**Crystals with the zinc-blende structure: Young's modulus and elastic constant C44**

The table lists Young's modulus and elastic constant C44 for 11 crystals with the zinc-blende structure. All values were calculated with PET-OMAD-S in UPET.

```
crystal,Young's modulus (GPa),C44 (GPa)
MgSe,30.7,17
MgS,48.0,26
ZnTe,60.8,32
InAs,67.9,35
ZnSe,72.8,39
ZnS,87.2,47
HfC,117.2,56
AlP,109.9,56
ZnO,106.0,60
TaC,196.0,87
BeO,347.9,194
```

Young's modulus and elastic constant C44 tend to rise together. Where the Young's modulus is higher, the elastic constant C44 is mostly higher. Compare HfC with ZnO. HfC has the higher Young's modulus (117.2 GPa against 106.0 GPa), but its elastic constant C44 is lower (56 GPa against 60 GPa). The series ZnO 60 GPa, ZnS 47 GPa, ZnSe 39 GPa, ZnTe 32 GPa replaces one element by the next one down its group. The elastic constant C44 decreases every time.